The table below gives the density of states near the Fermi level, defect formation energy, outward shift of the neighbours and maximum shift of a host atom for 14 gallium vacancies. All numbers come from PBEsol calculations run in GPAW 26.7.0.

```
crystal    crystal structure                                                                  defect  DOS within 0.4 eV of the Fermi level (states/eV per atom)  defect formation energy (eV)  mean outward shift of neighbours (Å)  max. shift of a host atom (Å)
YGa3                P6_3/mmc                                            Ga vacancy, cell of 23 atoms                                                      0.368                         1.386                                 -0.03                          0.094
TiGa3                 I4/mmm                              Ga vacancy (site 2 of 2), cell of 35 atoms                                                      0.473                         1.288                                 -0.04                          0.089
Be4GaRe                F-43m                                            Ga vacancy, cell of 23 atoms                                                      0.402                         2.079                                  0.00                          0.115
YGa2                  P6/mmm                                            Ga vacancy, cell of 23 atoms                                                      0.561                         0.644                                 -0.25                          0.254
SrAl2Ga2                Imm2                              Ga vacancy (5-fold site), cell of 24 atoms                                                      0.328                         1.194                                 -0.27                          0.355
Ga2Cu                 P4/mmm                                            Ga vacancy, cell of 23 atoms                                                      0.310                         1.193                                 -0.08                          0.180
Li3Ga2                  R-3m                                            Ga vacancy, cell of 34 atoms                                                      0.243                         1.373                                 -0.15                          2.215
Ti4AlGaC2              P-6m2                                            Ga vacancy, cell of 31 atoms                                                      0.479                         2.884                                  0.00                          0.032
Mn3Ga                 I4/mmm                                            Ga vacancy, cell of 31 atoms                                                      0.918                         3.128                                 -0.07                          0.084
Al4Ga                   C2/m                                            Ga vacancy, cell of 34 atoms                                                      0.400                         0.644                                 -0.06                          0.141
Ti2AlGa                 Cmmm  Ga vacancy, +0.75% biaxial strain in the (100) plane, cell of 31 atoms                                                      0.869                         2.864                                 -0.01                          0.047
Li3Ga2Ag3              P-6m2                              Ga vacancy (site 1 of 2), cell of 23 atoms                                                      0.329                         0.815                                 -0.02                          0.078
GaMo2C              P6_3/mmc                                            Ga vacancy, cell of 31 atoms                                                      0.568                         2.154                                  0.00                          0.041
LiGaAg2              Heusler                                            Ga vacancy, cell of 31 atoms                                                      0.275                         1.569                                 -0.08                          0.076
```

The outward shift of the neighbours and the maximum shift of a host atom seem to move in opposite directions. There may be exceptions to this. The trend does not hold for the Ga vacancy in Be4GaRe and the Ga vacancy in LiGaAg2. The Ga vacancy in Be4GaRe has an outward shift of the neighbours of 0.00 Å, while the Ga vacancy in LiGaAg2 has -0.08 Å. However, the Ga vacancy in Be4GaRe has a maximum shift of a host atom of 0.115 Å, which is larger than the 0.076 Å of the Ga vacancy in LiGaAg2. The defects are neutral. Their energies are for atoms exchanged with the pure elements.